Below are the band gaps of 8 crystals of space group R-3 that contain oxygen. They were calculated, not measured. The method was RPBE, and the program was GPAW. Each crystal structure was first relaxed with PBE. The present values were calculated afterwards. The column of mean atomic mass was not calculated. It is derived from each formula.

```
crystal	band gap (eV)	mean atomic mass (u)
AlGaO3	3.836	29
Li2TaPO6	3.567	32
Li2TaVO6	1.403	34
Li2TaAsO6	2.673	37
Li2TaSbO6	2.979	41
GaInO3	1.548	47
AlIn3O6	1.643	47
Li2IrOsO6	0.000	49
```

The table shows a tendency. A larger band gap usually comes with a lower mean atomic mass. Li2TaSbO6 does not fit this pattern when set beside Li2TaVO6. Its band gap is larger, 2.979 eV against 1.403 eV. Its mean atomic mass is higher, 41 u against 34 u. The band gap does not follow one direction in the series Li2TaPO6 3.567 eV, Li2TaAsO6 2.673 eV, Li2TaSbO6 2.979 eV. Only one element is replaced, each time by the next one down its group. The band gap ranges from 0.000 eV for Li2IrOsO6 to 3.836 eV for AlGaO3.